Listed are 18 crystals of space group P6_3mc together with their density and lattice parameter a. The numbers come from calculations with rev-vdW-DF2, run in Quantum ESPRESSO. The mean atomic mass is not a calculated result. It follows directly from the chemical formula.

| crystal | density (g/cm³) | mean atomic mass (u) | a (Å) |
|---|---|---|---|
| ReTeS | 9.23 | 115.3 | 3.27 |
| GaInSeS | 4.75 | 73.9 | 3.83 |
| WTeSe | 9.41 | 130.1 | 3.42 |
| SnS2 | 4.36 | 60.9 | 3.70 |
| ZnIn2S4 | 4.35 | 60.5 | 3.89 |
| PbCl2 | 5.03 | 92.7 | 4.40 |
| GeSe | 5.22 | 75.8 | 3.79 |
| LaTeCl | 5.01 | 100.7 | 4.78 |
| PbBr2 | 5.71 | 122.3 | 4.42 |
| MoSeS | 5.99 | 69.0 | 3.23 |
| WTeS | 8.92 | 114.5 | 3.35 |
| GePb4C3 | 8.86 | 117.2 | 3.89 |
| SnSeS | 5.16 | 76.6 | 3.78 |
| BiSeCl | 5.99 | 107.8 | 4.12 |
| SnS | 4.74 | 75.4 | 3.90 |
| Si4GeC3 | 3.50 | 27.6 | 3.05 |
| BiSCl | 5.42 | 92.2 | 4.04 |
| SnSe2 | 5.82 | 92.2 | 3.86 |

The density spans a range from 3.50 g/cm³ for Si4GeC3 up to 9.41 g/cm³ for WTeSe, which mark the lowest and highest values in the set. Looking down the table, you will see that a higher mean atomic mass mostly comes with a higher density, although not in every case. MoSeS runs against this trend. Its density is higher than that of LaTeCl (5.99 g/cm³ against 5.01 g/cm³), yet its mean atomic mass is lower (69.0 u against 100.7 u). Why is LaTeCl less dense than MoSeS despite its heavier atoms? Its atoms occupy more space, 33.4 Å³ compared with 19.1 Å³, and density is just mean atomic mass over volume per atom. A mean density of 8.14 g/cm³ is found for the 4 crystals that contain tellurium, against 5.35 g/cm³ for the remaining ones.